Here 8 films with (10-10) faces that contain hafnium are set side by side by their work function and density of states near the Fermi level. Every value was computed with PBE using VASP 6.6.1. These calculations started from structures already relaxed with PBEsol.

```json
[
  {"crystal": "HfWN2(10-10)", "crystal structure": "P-3m1", "film": "10.1 Å", "work function (eV)": 3.1, "DOS within 0.2 eV of the Fermi level (states/eV per atom)": 0.33},
  {"crystal": "Hf2CN(10-10)", "crystal structure": "P-3m1", "film": "11.0 Å", "work function (eV)": 3.4, "DOS within 0.2 eV of the Fermi level (states/eV per atom)": 0.49},
  {"crystal": "HfN(10-10)", "crystal structure": "NiAs type", "film": "8.1 Å", "work function (eV)": 3.8, "DOS within 0.2 eV of the Fermi level (states/eV per atom)": 0.35},
  {"crystal": "ZrHf2C3(10-10)", "crystal structure": "P-3m1", "film": "8.5 Å", "work function (eV)": 3.9, "DOS within 0.2 eV of the Fermi level (states/eV per atom)": 0.64},
  {"crystal": "ZrHfC2(10-10)", "crystal structure": "R-3m", "film": "5.7 Å", "work function (eV)": 3.9, "DOS within 0.2 eV of the Fermi level (states/eV per atom)": 0.64},
  {"crystal": "Hf(10-10)", "crystal structure": "hcp", "film": "11.0 Å", "work function (eV)": 3.9, "DOS within 0.2 eV of the Fermi level (states/eV per atom)": 1.27},
  {"crystal": "Hf2S(10-10)", "crystal structure": "P6_3/mmc", "film": "11.6 Å", "work function (eV)": 3.9, "DOS within 0.2 eV of the Fermi level (states/eV per atom)": 0.71},
  {"crystal": "HfTa2C3(10-10)", "crystal structure": "P-3m1", "film": "11.0 Å", "work function (eV)": 4.4, "DOS within 0.2 eV of the Fermi level (states/eV per atom)": 0.29}
]
```

The highest density of states near the Fermi level in the table belongs to Hf(10-10), at 1.27 states/eV per atom, while HfTa2C3(10-10) sits at the other end with 0.29 states/eV per atom. The work function and the density of states near the Fermi level show no clear connection in this table. Among the 3 entries that contain nitrogen, the mean density of states near the Fermi level is 0.39 states/eV per atom, while for the others it is 0.71 states/eV per atom.